## Phosphorus-doped crystals, calculated change in volume per atom, distance to the site's neighbours and maximum gap near the Fermi level

The 17 phosphorus-doped crystals in the table come with their change in volume per atom, distance to the site's neighbours and maximum gap near the Fermi level. These are GFN1-xTB results from tblite.

| crystal | crystal structure | defect | change in volume (%) | mean distance to neighbours (Å) | max. gap near the Fermi level (eV) |
|---|---|---|---|---|---|
| C | I4/mmm | P-doped, cell of 32 atoms | 5.25 | 1.76 | 4.59 |
| SiC | wurtzite | P-doped, −0.75% biaxial strain in the (0001) plane, cell of 36 atoms | -0.08 | 1.85 | 2.26 |
| SiC3 | R3m | P-doped, −0.75% biaxial strain in the (0001) plane, cell of 28 atoms | 2.51 | 1.95 | 1.33 |
| Si4SnC5 | R3m | P-doped, cell of 40 atoms | 2.55 | 2.23 | 1.01 |
| Si5SnC6 | Cm | P-doped, cell of 24 atoms | 4.77 | 2.29 | 1.81 |
| Si4Ge5Sn | Imm2 | P-doped, cell of 30 atoms | -1.67 | 2.40 | 0.27 |
| Si7Ge3 | R3m | P-doped, cell of 30 atoms | -1.54 | 2.41 | 0.38 |
| WSe2 | P6_3/mmc | P-doped, cell of 24 atoms | -1.71 | 2.44 | 0.60 |
| WS2 | P6_3/mmc | P-doped, cell of 24 atoms | -1.50 | 2.45 | 0.97 |
| W4SeS7 | Cm | P-doped, cell of 24 atoms | -1.72 | 2.46 | 0.96 |
| WMoSe3S | P3m1 | P-doped, −2% biaxial strain in the (0001) plane, cell of 24 atoms | -1.89 | 2.46 | 0.67 |
| SiGe | Cm | P-doped, cell of 36 atoms | -0.88 | 2.47 | 0.33 |
| WMoS4 | R3m | P-doped, +1% biaxial strain in the (0001) plane, cell of 24 atoms | -2.22 | 2.47 | 0.49 |
| MoSe2 | P6_3/mmc | P-doped, cell of 24 atoms | -1.37 | 2.49 | 0.57 |
| WMoSeS3 | P3m1 | P-doped, cell of 24 atoms | -1.35 | 2.51 | 1.13 |
| MoSeS | P6_3mc | P-doped, +1.5% biaxial strain in the (0001) plane, cell of 24 atoms | -1.19 | 2.51 | 0.71 |
| MoS2 | P6_3/mmc | P-doped, +1.5% biaxial strain in the (0001) plane, cell of 24 atoms | -1.24 | 2.54 | 0.99 |

A larger maximum gap near the Fermi level mostly goes with a larger change in volume per atom here. An example against the trend: P-doped W4SeS7 has a maximum gap near the Fermi level of 0.96 eV, P-doped SiGe one of 0.33 eV. The change in volume per atom of P-doped W4SeS7 is -1.72 %, which is smaller than -0.88 % for P-doped SiGe. The tendency also fails for P-doped WMoSe3S and P-doped Si7Ge3. P-doped WMoSe3S has a larger maximum gap near the Fermi level than P-doped Si7Ge3 (0.67 eV vs. 0.38 eV). Its change in volume per atom, however, is smaller than that of P-doped Si7Ge3 (-1.89 % vs. -1.54 %). Averaged over the 5 crystals that contain carbon, the maximum gap near the Fermi level is 2.20 eV. For the rest it is 0.67 eV.